# Computed mean nearest-neighbour distance and density for crystals with the rock-salt structure that contain oxygen

Using PET-OMat-S as implemented in UPET, we computed the mean nearest-neighbour distance and density of 17 crystals with the rock-salt structure that contain oxygen. The table below summarizes these values. The column for mean atomic mass is derived from each formula and does not depend on the calculations.

```json
[
  {"crystal": "YbO", "mean nearest-neighbour distance (Å)": 2.35, "density (g/cm³)": 12.1, "mean atomic mass (u)": 94.5},
  {"crystal": "HgO", "mean nearest-neighbour distance (Å)": 2.47, "density (g/cm³)": 12.0, "mean atomic mass (u)": 108.3},
  {"crystal": "TbO", "mean nearest-neighbour distance (Å)": 2.42, "density (g/cm³)": 10.2, "mean atomic mass (u)": 87.5},
  {"crystal": "PbO", "mean nearest-neighbour distance (Å)": 2.63, "density (g/cm³)": 10.2, "mean atomic mass (u)": 111.6},
  {"crystal": "SmO", "mean nearest-neighbour distance (Å)": 2.48, "density (g/cm³)": 9.1, "mean atomic mass (u)": 83.2},
  {"crystal": "EuO", "mean nearest-neighbour distance (Å)": 2.54, "density (g/cm³)": 8.5, "mean atomic mass (u)": 84.0},
  {"crystal": "CeO", "mean nearest-neighbour distance (Å)": 2.49, "density (g/cm³)": 8.4, "mean atomic mass (u)": 78.1},
  {"crystal": "CdO", "mean nearest-neighbour distance (Å)": 2.39, "density (g/cm³)": 7.8, "mean atomic mass (u)": 64.2},
  {"crystal": "CuO", "mean nearest-neighbour distance (Å)": 2.12, "density (g/cm³)": 6.9, "mean atomic mass (u)": 39.8},
  {"crystal": "SnO", "mean nearest-neighbour distance (Å)": 2.56, "density (g/cm³)": 6.7, "mean atomic mass (u)": 67.4},
  {"crystal": "NiO", "mean nearest-neighbour distance (Å)": 2.11, "density (g/cm³)": 6.6, "mean atomic mass (u)": 37.3},
  {"crystal": "CoO", "mean nearest-neighbour distance (Å)": 2.14, "density (g/cm³)": 6.3, "mean atomic mass (u)": 37.5},
  {"crystal": "FeO", "mean nearest-neighbour distance (Å)": 2.20, "density (g/cm³)": 5.6, "mean atomic mass (u)": 35.9},
  {"crystal": "TiO", "mean nearest-neighbour distance (Å)": 2.14, "density (g/cm³)": 5.4, "mean atomic mass (u)": 31.9},
  {"crystal": "MnO", "mean nearest-neighbour distance (Å)": 2.26, "density (g/cm³)": 5.1, "mean atomic mass (u)": 35.5},
  {"crystal": "MgO", "mean nearest-neighbour distance (Å)": 2.13, "density (g/cm³)": 3.5, "mean atomic mass (u)": 20.2},
  {"crystal": "BeO", "mean nearest-neighbour distance (Å)": 1.83, "density (g/cm³)": 3.4, "mean atomic mass (u)": 12.5}
]
```

The mean nearest-neighbour distance ranges from 1.83 Å for BeO up to 2.63 Å for PbO. As a rule, though not without exceptions, a larger mean nearest-neighbour distance goes along with a higher mean atomic mass in this set. The trend does not hold for SnO and YbO. Although the mean nearest-neighbour distance of SnO, 2.56 Å, is larger than that of YbO, 2.35 Å, its mean atomic mass is lower, at 67.4 u against 94.5 u.